## Films that contain oxygen, with calculated band gap, mean nearest-neighbour distance and ionisation energy

Below are 12 films that contain oxygen. For each, the table gives band gap, mean nearest-neighbour distance and ionisation energy as calculated with PBEsol in Quantum ESPRESSO 7.5.

| crystal | crystal structure | film | band gap (eV) | mean nearest-neighbour distance (Å) | ionisation energy (eV) |
|---|---|---|---|---|---|
| RbAuO2(100) | Cmcm | 9.4 Å | 1.1 | 2.18 | 3.593 |
| SrHfO3(100) | I4/mcm | 11.4 Å | 4.0 | 2.11 | 6.063 |
| ScInO3(11-20) | P3m1 | 10.1 Å | 1.8 | 2.05 | 4.452 |
| ZrO2(100) | C2/m | 12.6 Å | 4.3 | 2.00 | 7.184 |
| TaAgO3(11-20) | R-3c | 10.9 Å | 1.9 | 1.99 | 5.677 |
| ZrHfO4(110) | I4_1/a | 3.6 Å | 3.7 | 1.98 | 6.133 |
| TiO2(001) | I4_1/amd | 4.8 Å | 1.8 | 1.92 | 6.175 |
| SrWO4(001) | I4_1/a | 5.9 Å | 4.5 | 1.91 | 7.083 |
| LiTaO3(100) | Cmcm | 9.9 Å | 3.4 | 1.89 | 7.666 |
| TaNbO5(100) | Pmn2_1 | 5.8 Å | 2.3 | 1.86 | 6.182 |
| LiNbO3(11-20) | R3c | 5.1 Å | 3.6 | 1.85 | 6.372 |
| SiO2(100) | P2_1 | 4.4 Å | 5.5 | 1.63 | 8.369 |

- The mean nearest-neighbour distance of RbAuO2(100) is 2.18 Å, the largest here. The mean nearest-neighbour distance of SiO2(100) is 1.63 Å, the smallest here.
- A larger mean nearest-neighbour distance mostly goes with a lower ionisation energy in this table.
- Compare ZrO2(100) with TiO2(001). ZrO2(100) has the larger mean nearest-neighbour distance (2.00 Å against 1.92 Å), but its ionisation energy is higher (7.184 eV against 6.175 eV).